Results on formation energy and lattice parameter a for crystals of the Cu3Au type

Below are the formation energy and lattice parameter a of 13 crystals of the Cu3Au type. All values come from MACE-MPA-0 calculations run in MACE.

```
crystal	formation energy (eV/atom)	a (Å)
Al3Ir	-0.4642	3.858
ScNi3	-0.4034	3.712
CaTl3	-0.2494	4.880
Mn3Ge	-0.1009	3.662
Mg3Cd	-0.0626	4.452
VFe3	-0.0492	3.543
TaFe3	-0.0425	3.694
Sr3Ca	0.0126	5.916
NbFe3	0.0330	3.693
Pd3Rh	0.0722	3.923
PdRh3	0.0879	3.866
Co3Tc	0.1169	3.589
AgIr3	0.4807	3.904
```

Among these crystals, Sr3Ca has the largest lattice parameter a (5.916 Å) and VFe3 the smallest (3.543 Å). No clear connection between lattice parameter a and formation energy appears in these results. Going down the group in VFe3 3.543 Å, NbFe3 3.693 Å, TaFe3 3.694 Å, the lattice parameter a increases every time. Close in lattice parameter a, at 3.858 Å and 3.866 Å, Al3Ir and PdRh3 still lie well apart in formation energy, with -0.4642 eV/atom and 0.0879 eV/atom.